For 11 crystals of the CsCl type we calculated the maximum zone-centre phonon frequency without LO shift, formation energy, elastic constant C11 and lattice parameter a with MACE-MPA-0, using MACE. The results are collected in the table below.

| crystal | max. phonon at Γ, no LO shift (cm⁻¹) | formation energy (eV/atom) | C11 (GPa) | a (Å) |
|---|---|---|---|---|
| CoMo | 87.0 | 0.28 | 131.8 | 2.981 |
| FePd | 177.7 | 0.06 | 97.2 | 3.062 |
| TaNb | 182.2 | 0.00 | 230.2 | 3.318 |
| ZnAg | 140.5 | −0.05 | 93.0 | 3.181 |
| HfMn | 168.2 | −0.18 | 236.6 | 3.172 |
| MnRh | 197.0 | −0.23 | 258.4 | 3.048 |
| CoSi | 296.5 | −0.44 | 297.8 | 2.751 |
| ZrRu | 162.3 | −0.64 | 334.7 | 3.277 |
| TiRu | 209.1 | −0.77 | 418.4 | 3.077 |
| HfRu | 146.1 | −0.81 | 344.6 | 3.244 |
| YRh | 138.6 | −0.85 | 165.3 | 3.440 |

Of the crystals listed, TiRu has the highest elastic constant C11 (418.4 GPa) and ZnAg has the lowest elastic constant C11 (93.0 GPa). In most rows, a higher elastic constant C11 is paired with a lower formation energy. Treat this as a tendency, not a rule. CoSi and YRh go against this tendency. The elastic constant C11 of CoSi (297.8 GPa) is higher than that of YRh (165.3 GPa), yet its formation energy (−0.44 eV/atom) is higher than the formation energy of YRh (−0.85 eV/atom). Do not expect a simple group trend in TiRu 418.4 GPa, ZrRu 334.7 GPa, HfRu 344.6 GPa. The elastic constant C11 does not move consistently in one direction as the element changes.